**Calculated distance to the site's neighbours and substitution energy for point defects in crystals that contain bismuth**

The following table holds calculated values of the distance to the site's neighbours and substitution energy for 12 point defects in crystals that contain bismuth. The calculations were done with MACE-MPA-0 in MACE 0.3.16.

\begin{tabular}{lrrrr}
\hline
crystal & crystal structure & defect & mean distance to neighbours (Å) & substitution energy (eV) \\
\hline
Li2NbBiO6 & R-3 & Ti-doped, cell of 40 atoms & 2.038 & -6.12 \\
NaBiO3 & R-3 & Mg-doped, cell of 30 atoms & 2.196 & -2.46 \\
BiSbSe3 & – & Mg-doped, sheet, cell of 20 atoms & 2.824 & -1.57 \\
Bi2Sb2Te5Se & – & Sn-doped, sheet, cell of 20 atoms & 3.081 & -0.25 \\
Ni2BiAs & P-6m2 & In-doped, cell of 32 atoms & 2.624 & -0.22 \\
Al4Bi2O9 & Pbam & Sb-doped, cell of 30 atoms & 2.143 & -0.13 \\
BiSbS3 & – & Sn-doped, sheet, cell of 20 atoms & 2.818 & 0.13 \\
Ca4BiAs & I4mm & P-doped, cell of 30 atoms & 3.197 & 0.25 \\
BiSbTe3 & – & Mn-doped, sheet, cell of 20 atoms & 2.881 & 0.39 \\
GdYPt2Bi2 & R3m & Zr-doped, cell of 24 atoms & 2.777 & 0.80 \\
Bi3SbTe6 & – & As-doped, sheet, cell of 20 atoms & 3.129 & 1.02 \\
NaBi & P4/mmm & Ti-doped, cell of 32 atoms & 3.329 & 1.13 \\
\hline
\end{tabular}

The substitution energy and the distance to the site's neighbours broadly rise together: the crystals with a higher substitution energy mostly have a larger distance to the site's neighbours. Against this tendency, Zr-doped GdYPt2Bi2 has a higher substitution energy than Sn-doped Bi2Sb2Te5Se (0.80 eV against -0.25 eV) and still a smaller distance to the site's neighbours (2.777 Å against 3.081 Å).

The tendency is also broken by Sb-doped Al4Bi2O9 and Mg-doped BiSbSe3. Although a higher substitution energy is found for Sb-doped Al4Bi2O9 (-0.13 eV, compared with -1.57 eV for Mg-doped BiSbSe3), its distance to the site's neighbours, 2.143 Å, is smaller than the 2.824 Å of Mg-doped BiSbSe3. The largest distance to the site's neighbours in the table is found for Ti-doped NaBi (3.329 Å), and the smallest for Ti-doped Li2NbBiO6 (2.038 Å).

Only neutral defects were considered, and their energies were obtained for atoms exchanged with the pure elements.